Crystals of three elements and their calculated mean nearest-neighbour distance and formation energy

The entries in the table are the mean nearest-neighbour distance and formation energy of 11 crystals of three elements, computed with r2SCAN in VASP 6.6.1.

| crystal | structure | mean nearest-neighbour distance (Å) | formation energy (eV/atom) |
|---|---|---|---|
| Sc4Al3N7 | R-3m | 2.14 | -1.8172 |
| MgBe3Se4 | P-43m | 2.30 | -0.9997 |
| HfAl2Ru | F-43m | 2.73 | -0.5626 |
| Zn2Cd3Te5 | Imm2 | 2.72 | -0.5550 |
| VW3Si8 | P2/m | 2.56 | -0.3318 |
| Ni3Si2Ge | Pm | 2.33 | -0.3121 |
| GaIn4Sb5 | Imm2 | 2.77 | -0.2342 |
| InB5P6 | Cm | 2.01 | -0.1568 |
| Mg2AuGe | F-43m | 2.88 | -0.0541 |
| Ge4P7N | R3 | 2.13 | 0.1700 |
| Si5Sn3C4 | Pm | 2.00 | 0.6104 |

Between the formation energy and the mean nearest-neighbour distance there is no clear relation in this table. The formation energy ranges from -1.8172 eV/atom for Sc4Al3N7 to 0.6104 eV/atom for Si5Sn3C4.